Films with (11-20) faces and their calculated mean nearest-neighbour distance and surface energy

Gathered in the table are 8 films with (11-20) faces, together with their mean nearest-neighbour distance and surface energy as calculated with UPET using PET-MAD-S 1.6+D3(BJ).

```
crystal	crystal structure	film	mean nearest-neighbour distance (Å)	surface energy (J/m²)
ZnSiN2(11-20)	P3m1	9.1 Å	1.754	1.432
AlBSbAs(11-20)	R3m	5.8 Å	2.180	1.071
Al3GaAsP3(11-20)	R3m	7.8 Å	2.339	1.066
ZnGaPS(11-20)	R3m	3.8 Å	2.269	0.731
Ga3SbAsP(11-20)	P3m1	4.1 Å	2.396	0.631
Na2PdC2(11-20)	P-3m1	8.9 Å	1.891	0.624
RbLaF4(11-20)	R-3m	4.2 Å	2.369	0.517
KBiS2(11-20)	R-3m	8.2 Å	2.717	0.459
```

- Of the crystals in the table, ZnSiN2(11-20) has the highest surface energy, at 1.432 J/m², while KBiS2(11-20) has the lowest, at 0.459 J/m².
- The data suggest that the mean nearest-neighbour distance is generally smaller in crystals whose surface energy is higher.
- A counterexample is provided by Al3GaAsP3(11-20), whose surface energy is higher than that of Na2PdC2(11-20) (1.066 J/m² against 0.624 J/m²) while its mean nearest-neighbour distance is larger (2.339 Å against 1.891 Å).
- With almost matching surface energies of 0.631 J/m² and 0.624 J/m², Ga3SbAsP(11-20) and Na2PdC2(11-20) nonetheless differ distinctly in mean nearest-neighbour distance (2.396 Å versus 1.891 Å).